Below are distance to the site's neighbours and change in volume per atom for 15 point defects in crystals that contain phosphorus, as obtained from calculations with SevenNet-0 in SevenNet 0.13.0.

```
crystal,crystal structure,defect,mean distance to neighbours (Å),change in volume (%)
Y2CdP2Br2,R3m,25% Se,2.9120,-2.25
Ga6SbAs2P3,P3m1,5.56% Fe,2.2499,-1.63
AlGa3P4,R3m,"Si-doped, cell of 32 atoms",2.3293,-0.79
In4AsP3,R3m,"Si-doped, cell of 32 atoms",2.5900,0.04
GaInP2,Cm,12.5% Sn,2.5672,0.09
In3AsP2,Imm2,11.1% Si,2.5898,0.11
Ga4PN3,P3m1,"Si-doped, cell of 32 atoms",2.3499,0.20
In2AsP,P-4m2,12.5% Cd,2.6089,0.44
AlIn3P4,P-42m,"6.25% Se, −2.4% biaxial strain in the (001) plane",2.6467,0.51
Al4In3As3P4,R3m,"Te-doped, cell of 42 atoms",2.7059,0.95
GaP,I-4m2,"6.25% Sn, +2.4% biaxial strain in the (001) plane",2.5575,1.01
CuPN2,I-42d,"As-doped, cell of 40 atoms",1.8557,1.59
SnP2O7,P-1,"As-doped, cell of 40 atoms",2.1788,1.85
In2SbP,R3m,25% Sn,2.8137,1.87
B7PN6,I-4m2,7.14% Ge,1.7810,3.45
```

Of all entries, Y2CdP2Br2 with 25% Se shows the largest distance to the site's neighbours (2.9120 Å) and B7PN6 with 7.14% Ge the smallest (1.7810 Å). In this table, distance to the site's neighbours and change in volume per atom appear unrelated. Mean distance to the site's neighbours: 1.9955 Å for the 3 crystals that contain nitrogen, 2.5625 Å for the remaining ones.